This table gives band gap, mean nearest-neighbour distance and formation energy for 13 crystals of space group Imm2. The values are not measured. They were calculated with PBE+D3(BJ), using CP2K 2026.2.

```
crystal     band gap (eV)  mean nearest-neighbour distance (Å)  formation energy (eV/atom)
Na2In2SeO3           0.27                               2.2565                      -1.306
MgZn4Se4S            1.48                               2.4406                      -0.809
Al5AsP4              1.47                               2.3696                      -0.588
Al3SbP2              0.71                               2.4083                      -0.412
Ga3SbP2              0.57                               2.4097                      -0.299
LaZnCu               0.00                               2.7569                      -0.244
GaIn2As3             0.00                               2.5327                      -0.213
In3SbAs2             0.00                               2.6845                      -0.130
B3SbP2               0.63                               1.9904                      -0.127
Si3GeSn2             0.26                               2.4764                       0.144
GaSb2As2P            0.00                               2.5608                       0.191
GeSn2Pb3             0.00                               2.8239                       0.231
AlB7As8              0.38                               1.9831                       0.567
```

The series B3SbP2 0.63 eV, Al3SbP2 0.71 eV, Ga3SbP2 0.57 eV differs in one element only, which moves down a group of the periodic table. Along the series the band gap goes up at some steps and down at others. When the crystals are compared by mean nearest-neighbour distance, those with a larger mean nearest-neighbour distance mostly have a smaller band gap. MgZn4Se4S and AlB7As8 do not follow this tendency. MgZn4Se4S has the larger mean nearest-neighbour distance (2.4406 Å against 1.9831 Å), but its band gap is larger (1.48 eV against 0.38 eV). Averaged over the 3 crystals that contain aluminium, the band gap is 0.85 eV. Averaged over the rest, it is 0.32 eV. Compare MgZn4Se4S and Al3SbP2. Their mean nearest-neighbour distances are close, 2.4406 Å against 2.4083 Å. Their band gaps are not: 1.48 eV against 0.71 eV.